Comparing crystals that contain sulfur by minimum direct gap and mean nearest-neighbour distance

For 9 crystals that contain sulfur, we calculated the minimum direct gap and mean nearest-neighbour distance with r2SCAN+rVV10, using the unnamed plane-wave code, and gathered the results in the table. The mean atomic mass is not a calculated result. It follows directly from each crystal's formula.

```
crystal    structure  minimum direct gap (eV)  mean nearest-neighbour distance (Å)  mean atomic mass (u)
SiS2          P2_1/c                      3.6                               2.1309                  30.7
Zn5CdS6         P3m1                      2.2                               2.3382                  52.6
CdZnS2           R3m                      1.8                               2.3925                  60.5
GeBiSb3S7       P3m1                      0.6                               2.7002                  72.6
Cd2SeS        P4/nmm                      1.1                               2.7042                  84.0
GeBi3SbS7       P3m1                      0.8                               2.7265                  87.1
Sn3TeSeS        P3m1                      0.4                               2.9193                  99.1
HfPtSe2S2       P2/m                      1.0                               2.4838                  99.3
Pb2SeS        P4/nmm                      0.5                               2.9765                 131.4
```

A larger minimum direct gap mostly comes with a smaller mean nearest-neighbour distance. Cd2SeS and GeBiSb3S7 go against this trend. Cd2SeS has the larger minimum direct gap (1.1 eV against 0.6 eV), yet its mean nearest-neighbour distance is larger, at 2.7042 Å against 2.7002 Å.